Films with (010) faces: electron affinity, surface energy, ionisation energy and band gap

The electron affinity, surface energy, ionisation energy and band gap shown below were computed for 12 films with (010) faces using r2SCAN in GPAW.

\begin{tabular}{lrrrrrr}
\hline
crystal & crystal structure & film & electron affinity (eV) & surface energy (J/m²) & ionisation energy (eV) & band gap (eV) \\
\hline
Al2GaBi3(010) & Imm2 & 20.2 Å & 4.11 & 0.502 & 4.391 & 0.28 \\
Sr3P4(010) & Fdd2 & 12.9 Å & 2.20 & 0.602 & 3.345 & 1.14 \\
ScAl5N6(010) & C2/m & 8.8 Å & 3.68 & 3.598 & 4.854 & 1.18 \\
AlGa2As3(010) & Imm2 & 12.1 Å & 4.12 & 0.703 & 5.394 & 1.28 \\
Tl3AsSe2S(010) & Cm & 14.4 Å & 3.48 & 0.237 & 4.795 & 1.32 \\
InAlN2(010) & Pna2\_1 & 10.0 Å & 4.02 & 1.952 & 5.661 & 1.64 \\
AlGaInAs3(010) & Imm2 & 4.1 Å & 3.74 & 0.570 & 5.464 & 1.72 \\
AlGaS3(010) & Cc & 9.6 Å & 4.26 & 0.553 & 6.660 & 2.40 \\
Al2PN(010) & Cm & 10.4 Å & 2.97 & 1.058 & 5.862 & 2.89 \\
TaNbO5(010) & P2\_1/m & 7.7 Å & 3.88 & 0.753 & 6.790 & 2.91 \\
YNbO4(010) & Imm2 & 6.6 Å & 2.29 & 0.745 & 6.957 & 4.67 \\
PbF2(010) & Pnma & 5.8 Å & 1.49 & 0.368 & 6.294 & 4.80 \\
\hline
\end{tabular}

- There is no evident connection here between the surface energy and the ionisation energy.
- Averaged over the 3 crystals that contain nitrogen, the surface energy is 2.203 J/m², while the remaining crystals average 0.559 J/m².
- In terms of surface energy, the table spans from Tl3AsSe2S(010), at 0.237 J/m², up to ScAl5N6(010), at 3.598 J/m².